## Band gap and surface energy relative to the bulk and H2 across films that contain silicon

VASP 6.6.1 calculations with r2SCAN give the band gap and surface energy relative to the bulk and H2 of the 11 films that contain silicon listed here.

```
crystal,crystal structure,film,band gap (eV),surface energy against bulk and H2 (J/m²)
SiC(10-10),wurtzite,"5.3 Å, H-capped",3.9,0.007
Si3Sn(11-20),P3m1,"10.0 Å, H-capped",1.4,0.086
SiGe3(11-20),R3m,"4.0 Å, H-capped",2.4,0.270
Si2Ge3Sn(100),I-4m2,"8.1 Å, H-capped",1.1,0.259
Si4GeSn(010),Imm2,"6.0 Å, H-capped",1.2,0.146
SiGe2(001),C2/c,"16.2 Å, H-capped",1.0,0.223
Si5C(100),I-4m2,"5.4 Å, H-capped",0.5,-0.277
SiGe2Sn(110),I-42d,"4.2 Å, H-capped",2.2,0.318
SiGe5(100),I-4m2,"6.0 Å, H-capped",1.7,0.304
Si3Ge2Sn(11-20),P3m1,"4.0 Å, H-capped",2.3,0.192
SiGe(110),zinc blende,"5.9 Å, H-capped",1.8,0.226
```

The band gap appears unrelated to the surface energy relative to the bulk and H2 within this set.